The following table holds Drude plasma energy and volume per atom of 15 crystals that contain zinc, as computed with PBE in GPAW 26.7.0. We take the mean atomic mass from the formula, not from the calculations.

\begin{tabular}{lrrrr}
\hline
crystal & structure & mean atomic mass (u) & Drude plasma energy (eV) & volume per atom (Å³) \\
\hline
Zn2GaPt & F-43m & 99 & 6.799 & 15.1 \\
YZn2Cu & Heusler & 71 & 4.542 & 17.4 \\
Y2ZnCu & Heusler & 77 & 3.950 & 22.0 \\
LaZn & CsCl type & 102 & 4.699 & 26.6 \\
Zn2CuAu & Heusler & 98 & 9.064 & 14.8 \\
TiZn3 & Cu3Au type & 61 & 4.698 & 15.0 \\
ZnPt & P4/mmm & 130 & 7.274 & 14.6 \\
YZn & CsCl type & 77 & 4.171 & 22.8 \\
Zr2Zn & I4/mmm & 83 & 4.217 & 20.4 \\
LiZn & Cmmm & 36 & 7.199 & 14.7 \\
BaZn & CsCl type & 101 & 4.748 & 34.7 \\
ZnNi & P4/mmm & 62 & 6.205 & 12.0 \\
ZnPd & P4/mmm & 86 & 7.037 & 14.4 \\
Hf2Zn & I4/mmm & 141 & 4.197 & 19.9 \\
ZnCu & CsCl type & 64 & 9.588 & 13.1 \\
\hline
\end{tabular}

The Drude plasma energy and the volume per atom tend to move in opposite directions: a higher Drude plasma energy usually comes with a smaller volume per atom. Compare Zn2CuAu with ZnNi: the Drude plasma energy of Zn2CuAu is higher (9.064 eV against 6.205 eV), and still its volume per atom is larger, at 14.8 Å³ against 12.0 Å³. The Drude plasma energy hardly separates TiZn3 (4.698 eV) from BaZn (4.748 eV). The volume per atom does, with 15.0 Å³ against 34.7 Å³.